For each of 7 crystals that contain sodium the table gives effective electron mass, formation energy, longitudinal speed of sound and Debye temperature from r2SCAN+D3(BJ) calculations run in the unnamed code.

```
crystal	structure	electron mass (mₑ)	formation energy (eV/atom)	longitudinal speed of sound (km/s)	elastic Debye temperature (K)
NaScZn4N4	P2/m	0.18	-0.49	6.7	579
Na7LiSe4	P-43m	0.27	-1.29	4.3	280
Na3Li5Se4	P-43m	0.29	-1.34	4.4	286
Na6CdI8	Fm-3m	0.44	-1.53	2.7	159
Na6CdBr8	Fm-3m	0.43	-1.82	3.2	206
KNa2Cl3	Immm	0.42	-2.18	4.5	292
Na2TaNbO6	R3	2.78	-2.82	5.3	414
```

NaScZn4N4 has the highest longitudinal speed of sound in the table (6.7 km/s), and Na6CdI8 has the lowest longitudinal speed of sound (2.7 km/s). For these crystals, Debye temperature and longitudinal speed of sound follow one and the same order without exception.